Crystals of two elements, calculated density of states near the Fermi level and Fermi velocity

For 10 crystals of two elements, the density of states near the Fermi level and Fermi velocity were calculated with PBE+SOC. The calculations were run in GPAW, and the results are collected in the table. All structures had been relaxed beforehand, with PBE. No calculation is needed for the mean atomic mass, which is given by the formula.

```
crystal,structure,DOS within 0.2 eV of the Fermi level (states/eV per atom),mean atomic mass (u),mean Fermi velocity (×10⁵ m/s)
PdPt,P4/mmm,1.656,151,3.086
TiRe,Cmmm,1.004,117,4.265
ZrIr3,Cu3Au type,0.738,167,4.677
LaTe,rock salt,0.725,133,6.102
TaMo,Cmmm,0.716,138,6.450
LaSe,rock salt,0.640,109,6.418
IrW,P4/mmm,0.478,188,7.238
YS,rock salt,0.462,60,8.504
MoP,WC type,0.409,63,5.931
ZnPt,P4/mmm,0.231,130,10.585
```

Density of states near the Fermi level and Fermi velocity tend to run in opposite directions: where the density of states near the Fermi level is higher, the Fermi velocity is mostly lower. An exception is found for TaMo and MoP: the density of states near the Fermi level of TaMo is higher (0.716 states/eV per atom against 0.409 states/eV per atom), yet its Fermi velocity is higher (6.450 ×10⁵ m/s against 5.931 ×10⁵ m/s). Among the listed crystals, the Fermi velocity is highest for ZnPt, at 10.585 ×10⁵ m/s, and lowest for PdPt, at 3.086 ×10⁵ m/s.